For this exercise we calculated the change in volume per atom, distance to the site's neighbours and substitution energy of 11 bismuth-doped crystals with PET-OMAD-S+D3(BJ), using UPET, and collected the results in the table.

```
crystal	crystal structure	defect	change in volume (%)	mean distance to neighbours (Å)	substitution energy (eV)
Si7Ge2C3	Cm	Bi-doped, cell of 36 atoms	1.8	2.5780	1.886
SnO2	Cmmm	Bi-doped, +1% biaxial strain in the (110) plane, cell of 24 atoms	1.5	2.1830	2.715
WTeSe	P-6m2	Bi-doped, cell of 24 atoms	1.9	2.8024	1.762
MgGeP2	I-42d	Bi-doped, cell of 32 atoms	2.4	2.6023	1.561
Ba2TiSnO6	Amm2	Bi-doped, cell of 40 atoms	3.6	2.1710	7.269
SiC	R3m	Bi-doped, cell of 40 atoms	3.2	2.1203	5.388
Sb2Te2Se	C2/m	Bi-doped, cell of 30 atoms	-0.3	3.0774	0.781
WMoS4	P-6m2	Bi-doped, cell of 24 atoms	5.0	2.6258	6.273
Mg3Zn2O5	I4/mmm	Bi-doped, cell of 50 atoms	3.9	2.2933	6.631
MoTeSe	P-3m1	Bi-doped, cell of 24 atoms	1.7	2.8070	1.578
Sb4Te3Se3	P-1	Bi-doped, cell of 30 atoms	0.8	3.0425	1.168
```

No crystal in the table exceeds Bi-doped Ba2TiSnO6 in substitution energy (7.269 eV), and none falls below Bi-doped Sb2Te2Se (0.781 eV). Compare the substitution energy with the change in volume per atom: where one is higher, the other is usually larger too.

The tendency does not hold for Bi-doped SnO2 and Bi-doped MgGeP2. The substitution energy of Bi-doped SnO2 is higher, 2.715 eV against 1.561 eV, but its change in volume per atom, 1.5 %, is smaller than that of Bi-doped MgGeP2, 2.4 %. Compare also Bi-doped Ba2TiSnO6 with Bi-doped WMoS4. With 7.269 eV against 6.273 eV, Bi-doped Ba2TiSnO6 has the higher substitution energy, while its change in volume per atom is smaller: 3.6 % for Bi-doped Ba2TiSnO6 and 5.0 % for Bi-doped WMoS4. Split the table into the 4 crystals that contain selenium and the rest. The mean substitution energy is 1.322 eV in the first group and 4.532 eV in the second. Each defect is neutral, and its energy is taken with the pure elements as the source and sink of atoms.